Calculated band gap, mean nearest-neighbour distance, effective hole mass and effective electron mass of crystals that contain strontium

Each row of the table corresponds to one of 15 crystals that contain strontium and gives its band gap, mean nearest-neighbour distance, effective hole mass and effective electron mass. The values were calculated with PBEsol using VASP.

```
crystal               band gap (eV)  mean nearest-neighbour distance (Å)  hole mass (mₑ)  electron mass (mₑ)
SrClF (P4/nmm)                5.728                                2.669           1.436               0.544
SrBrCl (Cmmm)                 4.761                                2.918           2.532               0.389
SrIF (P6_3/mmc)               3.611                                2.779           0.672               0.430
SrCaO2 (P-3m1)                3.165                                2.472           1.012               0.563
SrZr3Pb2O9 (Amm2)             3.127                                2.114           1.696               0.682
SrSc2ZrO6 (R32)               3.117                                2.043           0.841               0.683
SrLi4Se2Cl2 (P4/mmm)          2.849                                2.567           1.032               0.729
SrSc2HfO6 (R32)               2.844                                2.036           0.805               0.508
BaSrSi2N4 (Cmc2_1)            2.763                                1.973           0.798               0.428
BaSrO4 (Pmn2_1)               2.456                                1.843           2.250               1.077
Sr3CaSe4 (Pm-3m)              1.987                                3.066           0.389               0.372
SrSn6N8 (Imm2)                1.524                                2.067           1.914               0.517
Sr6GaP5 (P6_3/mcm)            0.722                                2.749           0.902               0.324
Sr3MgSe4 (Pm-3m)              0.706                                3.033           0.304               0.135
Sr3As4 (Fdd2)                 0.517                                2.763           0.900               0.310
```

The effective electron mass ranges from 0.135 mₑ for Sr3MgSe4 up to 1.077 mₑ for BaSrO4. In general, the mean nearest-neighbour distance runs against the effective electron mass: where the effective electron mass is larger, the mean nearest-neighbour distance is usually smaller. An example that runs the other way is SrLi4Se2Cl2, whose effective electron mass of 0.729 mₑ is larger than the 0.428 mₑ of BaSrSi2N4, while its mean nearest-neighbour distance, 2.567 Å, is larger than the 1.973 Å found for BaSrSi2N4. Measured band gaps are usually larger than those calculated with PBEsol.